For 6 crystals that contain chlorine, the following table gives the transverse speed of sound, elastic constant C44 and elastic constant C12 as calculated with RPBE in SIESTA. Whether every crystal in this list can be made remains open, since calculations like these do not address it. Some are known only on paper.

```
crystal            structure  transverse speed of sound (km/s)  C44 (GPa)  C12 (GPa)
Cs2LaAgCl6             Fm-3m                               1.3        5.9       16.6
Cs2LiLaCl6             Fm-3m                               1.6       10.1       14.6
Cs2NaLaCl6             Fm-3m                               1.7        7.3       10.8
CsCdCl3     cubic perovskite                               1.9       11.0       16.7
HfNbCl6                Fm-3m                               2.8       13.6       13.3
TiNbCl6                Fm-3m                               3.2       16.5       17.3
```

In most cases, a crystal with a higher elastic constant C44 also has a higher transverse speed of sound. Cs2LiLaCl6 and Cs2NaLaCl6 go against this tendency: Cs2LiLaCl6 has the higher elastic constant C44 (10.1 GPa against 7.3 GPa), yet its transverse speed of sound is lower (1.6 km/s against 1.7 km/s).